The table lists 10 point defects in crystals that contain antimony together with their distance to the site's neighbours, maximum gap near the Fermi level and change in volume per atom. All values were calculated with LDA in VASP 6.6.1.

| crystal | crystal structure | defect | mean distance to neighbours (Å) | max. gap near the Fermi level (eV) | change in volume (%) |
|---|---|---|---|---|---|
| ScNbCo2Sb2 | R3m | Ti-doped, cell of 24 atoms | 2.7559 | 0.99 | −1.01 |
| AlSb | I-4m2 | 6.25% Sn, −1.5% biaxial strain in the (001) plane | 2.8246 | 0.62 | 1.10 |
| B3SbAs2 | P3m1 | Sn-doped, cell of 24 atoms | 2.2210 | 0.58 | 2.08 |
| Al2SbAs | R3m | Zn-doped, cell of 28 atoms | 2.5029 | 0.54 | −0.79 |
| Al5GaSb6 | P3m1 | Zn-doped, cell of 36 atoms | 2.5907 | 0.40 | −0.49 |
| Al2BiSb | P-4m2 | 12.5% Se | 2.5856 | 0.37 | −1.10 |
| IrSbS | Pmn2_1 | Cl-doped, cell of 24 atoms | 2.5761 | 0.31 | 1.47 |
| Al2Ga2SbP3 | R3m | As-doped, cell of 32 atoms | 2.4141 | 0.29 | −1.59 |
| Al3Ga2Sb5 | R3m | Sn-doped, cell of 30 atoms | 2.6025 | 0.28 | −0.04 |
| GaAlSb2 | P-4m2 | Si-doped, cell of 32 atoms | 2.6283 | 0.22 | 0.55 |

The largest change in volume per atom in the table belongs to Sn-doped B3SbAs2, at 2.08 %. The smallest belongs to As-doped Al2Ga2SbP3, at −1.59 %. We look for a trend between the change in volume per atom and the maximum gap near the Fermi level. This table shows none. Consider only the 7 crystals that contain aluminium. Their mean change in volume per atom comes to −0.34 %. The remaining crystals give a mean of 0.85 %.